**Calculated mean nearest-neighbour distance, effective electron mass, effective hole mass and formation energy of crystals of space group Cm**

The table below lists the mean nearest-neighbour distance, effective electron mass, effective hole mass and formation energy of 8 crystals of space group Cm, which we calculate with PBE+D3(BJ) in VASP.

| crystal | mean nearest-neighbour distance (Å) | electron mass (mₑ) | hole mass (mₑ) | formation energy (eV/atom) |
|---|---|---|---|---|
| Bi4TeSeS4 | 2.8142 | 0.190 | 0.2 | -0.37 |
| As4Se3S3 | 2.4407 | 0.173 | 0.4 | -0.16 |
| Ga2In4Se3S3 | 2.5598 | 0.238 | 0.4 | -0.51 |
| W3MoS8 | 2.4043 | 0.609 | 0.6 | -0.96 |
| Si2Se3S | 2.2214 | 0.668 | 1.4 | -0.47 |
| AlAgBr2Cl2 | 2.4557 | 0.346 | 1.6 | -1.09 |
| Si2SeS3 | 2.1663 | 0.871 | 1.6 | -0.65 |
| Be2IBr3 | 2.2269 | 0.568 | 2.5 | -1.08 |

The table shows a tendency for mean nearest-neighbour distance to fall where effective electron mass rises. Compare Ga2In4Se3S3 with As4Se3S3: Ga2In4Se3S3 has the larger effective electron mass, 0.238 mₑ against 0.173 mₑ, while its mean nearest-neighbour distance of 2.5598 Å is larger than the 2.4407 Å of As4Se3S3. For mean nearest-neighbour distance, the values run between 2.1663 Å for Si2SeS3 and 2.8142 Å for Bi4TeSeS4.